This table collects calculated formation energy, lattice parameter a and density for 9 crystals of space group I-42m that contain antimony. The calculations were carried out in MACE 0.3.16 with MACE-MPA-0. The column for mean atomic mass follows from the formula alone and did not need any calculation.

| crystal | formation energy (eV/atom) | a (Å) | mean atomic mass (u) | density (g/cm³) |
|---|---|---|---|---|
| In4SbAs3 | −0.20 | 6.30 | 100.7 | 5.350 |
| Al3GaSb4 | −0.17 | 6.21 | 79.7 | 4.430 |
| Mn4CoNiCu2Sb4 | −0.09 | 5.97 | 79.3 | 7.355 |
| Cu3SbSe4 | −0.19 | 5.73 | 78.5 | 5.525 |
| Al4Sb3P | −0.24 | 6.01 | 63.0 | 3.861 |
| KHf2SbO6 | −2.73 | 5.72 | 61.4 | 7.478 |
| NaHf2SbO6 | −2.72 | 5.67 | 59.8 | 7.472 |
| LiHf2SbO6 | −2.70 | 5.65 | 58.2 | 7.365 |
| Cu3SbS4 | −0.23 | 5.42 | 55.1 | 4.588 |

The lattice parameter a ranges from 5.42 Å for Cu3SbS4 up to 6.30 Å for In4SbAs3. The data suggest that the mean atomic mass tends to increase with the lattice parameter a, even if not every crystal follows this.

Al4Sb3P and Mn4CoNiCu2Sb4 are a case where the tendency fails, since Al4Sb3P has the larger lattice parameter a (6.01 Å compared with 5.97 Å) but a mean atomic mass that is lower (63.0 u compared with 79.3 u). For the 3 crystals that contain oxygen, the average lattice parameter a comes to 5.68 Å, against 5.94 Å for the remaining crystals.